## Table of effective hole mass, effective electron mass and minimum direct gap for crystals that contain antimony

We calculated the effective hole mass, effective electron mass and minimum direct gap of 9 crystals that contain antimony. The method was PBEsol. The program was GPAW. The results are collected in the table below. The crystal structures were relaxed before these calculations. This was done with another method, PBE. Note the mean atomic mass in the table. It depends only on the formula and is not a calculation result.

| crystal | hole mass (mₑ) | electron mass (mₑ) | mean atomic mass (u) | minimum direct gap (eV) |
|---|---|---|---|---|
| B4SbP3 (P-43m) | 0.3 | 0.29 | 32.2 | 0.8 |
| K3BiSbCl9 (P3m1) | 1.0 | 0.91 | 54.8 | 2.7 |
| Ga5SbP4 (Imm2) | 0.3 | 0.07 | 59.4 | 0.5 |
| Al4Sb3As (P-43m) | 0.2 | 0.17 | 68.5 | 0.8 |
| Al3Ga2Sb2As3 (Cm) | 0.1 | 0.05 | 68.9 | 0.4 |
| GaBSbAs (R3m) | 0.1 | 0.30 | 69.3 | 0.7 |
| AlGa2SbAs2 (Cm) | 0.1 | 0.03 | 73.0 | 0.3 |
| GaAlSb2 (Pmc2_1) | 0.1 | 0.03 | 85.1 | 0.3 |
| Ba2NaLiSb2 (P-62m) | 0.2 | 0.27 | 91.4 | 0.7 |

A pattern appears when we sort by minimum direct gap. As the minimum direct gap becomes larger, the effective electron mass mostly becomes larger. Some crystals may break the pattern. Be careful with this trend. For Al4Sb3As, the minimum direct gap is 0.8 eV and the effective electron mass is 0.17 mₑ. For GaBSbAs, the minimum direct gap is 0.7 eV and the effective electron mass is 0.30 mₑ. Here the larger minimum direct gap comes with an effective electron mass that is smaller. Some crystals contain gallium. There are 5 of them. On average, their minimum direct gap is 0.4 eV. For the others, the average is 1.2 eV.